# The lattice parameter a and lattice parameter b of crystals of space group P2/m that contain phosphorus

For 12 crystals of space group P2/m that contain phosphorus, the table gives the lattice parameter a and lattice parameter b as r2SCAN calculations in VASP 6.6.1 yield them.

```
crystal        a (Å)  b (Å)
Ti4Sb2AsP     6.4372   3.68
Ga3SbP2       6.4988   3.74
TiPtP2Cl2     5.7384   3.77
Y2Sc2AlInP6   6.6878   3.87
ZrPtP2Cl2     5.9826   3.91
HfPtP2Cl2     5.8808   3.94
Sc4Sb2AsP     6.8501   3.96
Lu4Sb2AsP     7.1139   4.11
Sn2Pb2P2BrCl  7.2112   4.19
Y4Sb2AsP      7.2881   4.21
SnPbPBr       7.2502   4.21
BaCaMg4P4     7.3051   4.30
```

Of all entries, BaCaMg4P4 shows the largest lattice parameter a (7.3051 Å), while TiPtP2Cl2 shows the smallest (5.7384 Å). The lattice parameter b and the lattice parameter a mostly rise together in this table. One exception involves HfPtP2Cl2 and Ga3SbP2. Although HfPtP2Cl2 has the larger lattice parameter b, with 3.94 Å against 3.74 Å, its lattice parameter a of 5.8808 Å is smaller than that of Ga3SbP2, 6.4988 Å. A further exception involves TiPtP2Cl2 and Ti4Sb2AsP. The lattice parameter b of TiPtP2Cl2 is larger than that of Ti4Sb2AsP (3.77 Å versus 3.68 Å), but the lattice parameter a of TiPtP2Cl2, at 5.7384 Å, is smaller than the 6.4372 Å of Ti4Sb2AsP. The 3 crystals that contain platinum have a mean lattice parameter a of 5.8673 Å, the others one of 6.9603 Å.